For 7 crystals that contain aluminium, I ran vdW-DF-cx calculations in VASP and collected the minimum direct gap and formation energy in the table below.

```
crystal	structure	minimum direct gap (eV)	formation energy (eV/atom)
InAlN2	R-3m	2.3	-0.543
AlGaBP3	P3m1	1.0	-0.257
AlGaInP3	P3m1	1.1	-0.369
AlN	wurtzite	4.2	-1.574
AlGa2InSe4	P3m1	0.9	-0.552
AlGa2InTe4	P3m1	0.6	-0.289
AlGaTlP3	P3m1	0.5	-0.202
```

The minimum direct gap and the formation energy tend to move in opposite directions in this table. The trend breaks for AlGaInP3 and AlGa2InSe4. Although AlGaInP3 has the larger minimum direct gap of the two (1.1 eV and 0.9 eV), its formation energy is higher, at -0.369 eV/atom against -0.552 eV/atom. The formation energy ranges from -1.574 eV/atom for AlN up to -0.202 eV/atom for AlGaTlP3. Averaged over the 3 entries that contain phosphorus, the formation energy is -0.276 eV/atom. The remaining crystals average -0.740 eV/atom.